For 13 crystals of two elements, the mean nearest-neighbour distance and basal-plane Drude plasma energy were calculated with r2SCAN using the unnamed code. The results are tabulated below. Mean atomic masses were taken from the formulas, not from the calculations.

```
crystal	mean nearest-neighbour distance (Å)	basal-plane Drude plasma energy (eV)	mean atomic mass (u)
Mo2N (rutile)	2.02	3.775	69
Ag2Sn (R-3m)	2.90	8.440	111
RhO2 (rutile)	1.95	3.859	45
CuO (P4_2/mmc)	1.93	3.048	40
NbMo (P4/nmm)	2.77	8.117	94
Pt3W (I4/mmm)	2.75	5.682	192
WMo3 (P4/mmm)	2.73	7.657	118
In2Au (P4/mmm)	2.89	7.149	142
TaNb2 (I4/mmm)	2.85	8.497	122
CuPt (NiAs type)	2.44	5.010	129
W2Mo (I4/mmm)	2.74	7.690	155
HfS (NiAs type)	2.61	3.869	105
CaSi2 (R-3m)	2.64	1.809	32
```

Crystals with a larger mean nearest-neighbour distance mostly had a higher basal-plane Drude plasma energy as well. Against this tendency, the basal-plane Drude plasma energy of CaSi2 (1.809 eV) was lower than that of RhO2 (3.859 eV), even though CaSi2 had the larger mean nearest-neighbour distance (2.64 Å against 1.95 Å). Of the crystals in the table, TaNb2 had the highest basal-plane Drude plasma energy (8.497 eV) and CaSi2 the lowest basal-plane Drude plasma energy (1.809 eV).